For 8 crystals of space group P3m1, the mean nearest-neighbour distance and density were calculated with rev-vdW-DF2 using VASP and are given below. The mean atomic mass requires no calculation, as the formula determines it.

```
crystal      mean atomic mass (u)  mean nearest-neighbour distance (Å)  density (g/cm³)
ScGa3B2N6                    30.0                                1.824            4.653
MnGeBi2Te5                  131.5                                2.988            7.155
Ge3Sn4Pb4C5                  98.8                                2.436            7.511
B2SeC                        28.2                                1.748            4.268
Ti5TeSe8S                    68.7                                2.550            5.265
WGeTe2S2                     96.0                                2.660            7.056
Ti2NbSe4S2                   63.2                                2.512            5.078
Nb2PtSe4S2                   84.5                                2.529            6.721
```

In most cases, the mean atomic mass is higher where the density is higher. Compared with MnGeBi2Te5, Ge3Sn4Pb4C5 has a higher density, 7.511 g/cm³ against 7.155 g/cm³, and nevertheless a lower mean atomic mass, 98.8 u against 131.5 u. Heavier atoms would raise the density of MnGeBi2Te5, but they occupy 30.5 Å³ each, compared with 21.9 Å³ in Ge3Sn4Pb4C5. The larger volume per atom makes MnGeBi2Te5 the less dense of the two. Crystals that contain germanium, 3 in number, average 7.241 g/cm³ in density, while the rest average 5.197 g/cm³. Ge3Sn4Pb4C5 has the highest density in the table at 7.511 g/cm³, while B2SeC has the lowest at 4.268 g/cm³.